Molybdenum-doped crystals that contain oxygen: calculated maximum gap near the Fermi level, change in volume per atom and distance to the site's neighbours

The table below lists the maximum gap near the Fermi level, change in volume per atom and distance to the site's neighbours of 8 molybdenum-doped crystals that contain oxygen, all calculated with PBE in VASP.

| crystal | crystal structure | defect | max. gap near the Fermi level (eV) | change in volume (%) | mean distance to neighbours (Å) |
|---|---|---|---|---|---|
| ScGaIn2O6 | R3 | Mo-doped, cell of 40 atoms | 2.352 | -0.3 | 2.137 |
| Ba2YTaO6 | Fm-3m | Mo-doped, cell of 40 atoms | 2.233 | -0.5 | 1.992 |
| MgTa2O6 | P4_2/mnm | Mo-doped, cell of 36 atoms | 1.641 | -0.5 | 1.991 |
| NbAlO4 | Cmmm | Mo-doped, +2% biaxial strain in the (001) plane, cell of 24 atoms | 0.442 | -1.0 | 1.987 |
| LiTaO3 | R3c | Mo-doped, cell of 40 atoms | 2.452 | -0.4 | 1.980 |
| KNbO3 | R3m | Mo-doped, cell of 35 atoms | 1.371 | -0.5 | 1.897 |
| CaWO4 | I4_1/a | Mo-doped, cell of 24 atoms | 3.639 | -0.1 | 1.789 |
| Na2WO4 | spinel | Mo-doped, cell of 28 atoms | 4.474 | -0.3 | 1.787 |

In this set, the maximum gap near the Fermi level was largest for Mo-doped Na2WO4, with 4.474 eV, and smallest for Mo-doped NbAlO4, with 0.442 eV. On the whole, the maximum gap near the Fermi level was larger where the change in volume per atom was larger, although the tendency was not strict. Comparing Mo-doped ScGaIn2O6 with Mo-doped LiTaO3 went against the tendency: the change in volume per atom of Mo-doped ScGaIn2O6 was larger (-0.3 % against -0.4 %), yet its maximum gap near the Fermi level was smaller (2.352 eV against 2.452 eV).